Below are the gap between filled and empty levels and distance to the site's neighbours of 6 strontium-doped crystals that contain hydrogen. None of these numbers comes from experiment. They were all calculated in VASP at the r2SCAN level.

\begin{tabular}{lrrrr}
\hline
crystal & crystal structure & defect & gap between filled and empty levels (eV) & mean distance to neighbours (Å) \\
\hline
RbKH2 & P4/mmm & Sr-doped, cell of 32 atoms & 0.0 & 2.568 \\
NaHO & P2\_1/m & Sr-doped, cell of 48 atoms & 0.0 & 2.665 \\
RbNaH2 & P4/mmm & Sr-doped, cell of 32 atoms & 0.0 & 2.506 \\
BaScGeH & P-6m2 & Sr-doped, cell of 32 atoms & 0.2 & 2.634 \\
Ba2H3NO6 & P-62m & Sr-doped, cell of 24 atoms & 3.0 & 2.816 \\
BaH2 & Pnma & Sr-doped, cell of 24 atoms & 3.2 & 2.687 \\
\hline
\end{tabular}

There is a trend here. As the gap between filled and empty levels goes up, the distance to the site's neighbours tends to go up too. Expect some exceptions. Not every pair follows the trend. For Sr-doped BaScGeH the gap between filled and empty levels is 0.2 eV and the distance to the site's neighbours is 2.634 Å. For Sr-doped NaHO they are 0.0 eV and 2.665 Å. So Sr-doped BaScGeH has the larger gap between filled and empty levels, but its distance to the site's neighbours is smaller. Split the table in two. The 3 crystals that contain barium have a mean gap between filled and empty levels of 2.1 eV. The others have a mean of 0.0 eV.